Crystals of space group P4/mmm: elastic constant C12, elastic constant C33 and minimum optical phonon frequency

The table holds calculated elastic constant C12, elastic constant C33 and minimum optical phonon frequency. It covers 10 crystals of space group P4/mmm. The method is PET-OMat-S, and the program is UPET.

| crystal | C12 (GPa) | C33 (GPa) | min. optical phonon at Γ (cm⁻¹) |
|---|---|---|---|
| Al5AgWMo | 130.74 | 247.52 | 73.43 |
| Al3Ga2Ni5 | 136.50 | 191.10 | 80.51 |
| MnNi5Ir6 | 134.48 | 328.86 | 46.28 |
| Ti3NbMo4 | 188.08 | 224.64 | 105.68 |
| TiVPb2O6 | 105.78 | 206.76 | −164.28 |
| Al3Ni12Hg | 149.99 | 226.23 | 69.26 |
| TiAg2Au | 114.30 | 131.47 | 108.74 |
| K2TiMoO6 | 77.01 | 244.70 | −321.22 |
| Re2MoO9 | 44.76 | 561.46 | −61.22 |
| TaRhRu2 | 205.32 | 337.77 | 117.97 |

The minimum optical phonon frequency ranges from −321.22 cm⁻¹ for K2TiMoO6 to 117.97 cm⁻¹ for TaRhRu2. Where the minimum optical phonon frequency is higher, the elastic constant C12 is usually higher too.

Compare TiAg2Au with Al3Ni12Hg. The minimum optical phonon frequency of TiAg2Au, 108.74 cm⁻¹, is higher than the 69.26 cm⁻¹ of Al3Ni12Hg. The elastic constant C12 of TiAg2Au, 114.30 GPa, is lower than the 149.99 GPa of Al3Ni12Hg. This goes against the tendency. The 3 crystals that contain oxygen have a mean minimum optical phonon frequency of −182.24 cm⁻¹. The others have a mean of 85.98 cm⁻¹.

The table lists imaginary phonon frequencies as negative values. A structure with at least one such value is not stable in this form. Not every crystal listed here is known to be synthesizable. Some are hypothetical.